**Computed density, maximum atomic spin moment and mean nearest-neighbour distance of selected crystals of space group C2/m that contain platinum**

This table lists the density, maximum atomic spin moment and mean nearest-neighbour distance of 9 crystals of space group C2/m that contain platinum, calculated with PBEsol in VASP 6.6.1.

```
crystal	density (g/cm³)	max. spin moment of an atom (μB)	mean nearest-neighbour distance (Å)
Ni7Pt	11.38	0.7	2.47
Ni8Pd3Pt	11.39	0.7	2.53
Ni2PdPt	13.54	0.8	2.58
Co3Ni8Pt	10.73	1.7	2.45
Co3Pt2	15.13	1.8	2.53
CoNi2Pt3	16.19	1.9	2.60
Fe4Ni3Pt	10.74	2.6	2.49
FePt3	18.58	3.0	2.68
Mn3Ni8Pt	10.20	3.1	2.48
```

Values of the mean nearest-neighbour distance lie between 2.45 Å, for Co3Ni8Pt, and 2.68 Å, for FePt3. Across the table, the mean nearest-neighbour distance mostly rises with the density, though not in every case. One case that departs from this is Ni7Pt, whose density of 11.38 g/cm³ exceeds the 10.74 g/cm³ of Fe4Ni3Pt, while its mean nearest-neighbour distance of 2.47 Å is smaller than the 2.49 Å of Fe4Ni3Pt.